# Calculated ionisation energy, minimum direct gap and surface energy, films with (100) faces that contain tellurium

For 15 films with (100) faces that contain tellurium I ran PBE calculations in Quantum ESPRESSO 7.5. The table gives the resulting ionisation energy, minimum direct gap and surface energy.

```
crystal           crystal structure   film  ionisation energy (eV)  minimum direct gap (eV)  surface energy (J/m²)
CsLiTeO4(100)                   I-4  9.1 Å                   6.741                      2.7                   0.24
Zn5TeSeS3(100)                 Imm2  4.0 Å                   5.152                      1.8                   0.24
Ba4In2Te2S5(100)             P4/mbm  8.5 Å                   4.899                      2.1                   0.36
B2Te5(100)                     I4/m  8.0 Å                   4.918                      0.9                   0.16
MgCd4TeS4(100)                I-4m2  6.4 Å                   5.122                      1.1                   0.35
CuAgAs2Te2(100)              Pmn2_1  6.5 Å                   4.665                      0.8                   0.20
ZnCd2Te3(100)                 I-4m2  6.8 Å                   5.212                      1.5                   0.23
Pb5Te4Se(100)                  C2/m  6.6 Å                   4.566                      0.6                   0.36
In2TeS(100)                  Pmn2_1  4.3 Å                   5.490                      1.4                   0.17
Zn4CdTe4S(100)                 Imm2  8.7 Å                   5.433                      1.7                   0.24
AgInTe2(100)                P-42_1m  7.3 Å                   5.057                      1.0                   0.00
LaSbTe(100)                  P4/nmm  4.4 Å                   4.876                      0.3                   0.45
MgCd4Te5(100)                  Imm2  4.7 Å                   5.509                      2.1                   0.18
Cd5Te2S3(100)                 I-4m2  8.8 Å                   5.308                      1.1                   0.25
GaTlTeSe(100)                P4/mbm  4.2 Å                   5.348                      1.1                   0.16
```

A higher ionisation energy tends to go with a larger minimum direct gap, though not in every case. Compare GaTlTeSe(100) and Ba4In2Te2S5(100). The ionisation energy of GaTlTeSe(100) is higher (5.348 eV against 4.899 eV), but its minimum direct gap, 1.1 eV, is smaller than that of Ba4In2Te2S5(100), 2.1 eV. Ba4In2Te2S5(100) and B2Te5(100) have nearly the same ionisation energy, 4.899 eV and 4.918 eV, but clearly different minimum direct gaps: 2.1 eV and 0.9 eV. The minimum direct gap ranges from 0.3 eV for LaSbTe(100) to 2.7 eV for CsLiTeO4(100).